Using rev-vdW-DF2 in VASP 6.6.1, I worked out the density, mean nearest-neighbour distance, formation energy and band gap for 8 crystals that contain iodine, and these calculated values make up the table below.

```
crystal   structure  density (g/cm³)  mean nearest-neighbour distance (Å)  formation energy (eV/atom)  band gap (eV)
ScInSbI       P-6m2            5.411                               2.9315                     -0.5202          0.000
FeIBr           R3m            5.352                               2.6834                     -0.4837          0.000
WAsI          P-6m2            9.956                               2.6895                      0.3249          0.000
Ga2PI           R3m            4.376                               2.5709                     -0.2419          0.497
TaI2Cl2        Immm            5.623                               2.5287                     -1.1657          1.012
BaGeI2F2       R-3m            4.942                               2.8924                     -1.7343          1.611
SnPbI4         R-3m            5.539                               3.2263                     -0.8819          1.865
K2ICl          Amm2            2.748                               3.1956                     -1.8461          3.792
```

In most cases a higher formation energy goes with a smaller band gap. Ga2PI and ScInSbI are a case where the tendency fails, since Ga2PI has the higher formation energy (-0.2419 eV/atom compared with -0.5202 eV/atom) but a band gap that is larger (0.497 eV compared with 0.000 eV).